For 13 crystals of space group P2_1/m that contain oxygen I calculated the band gaps with SCAN, using VASP 6.6.1, and collected the results in the table below. Before these calculations, the structures had been relaxed with a different method, PBEsol. Keep in mind that the mean atomic mass comes from the formula, not from the calculations.

| crystal | band gap (eV) | mean atomic mass (u) |
|---|---|---|
| NbVO4 | 0.160 | 35 |
| PbSO3 | 3.705 | 57 |
| NaAsH4O5 | 4.444 | 17 |
| CdPbO2 | 1.219 | 88 |
| NaPH4O5 | 6.006 | 13 |
| ZrNbO4 | 0.000 | 41 |
| TaVO5 | 1.805 | 45 |
| TaNbO5 | 2.504 | 51 |
| SrSnO2 | 2.009 | 60 |
| KIO3 | 3.278 | 43 |
| Cu2SO | 0.000 | 44 |
| ZrHfO4 | 4.802 | 56 |
| ZrTiO4 | 3.515 | 34 |

Among the 3 crystals that contain niobium, the mean band gap is 0.888 eV. The remaining crystals give 3.078 eV. If you compare the band gap column with the mean atomic mass column, there is no clear pattern between them in this set.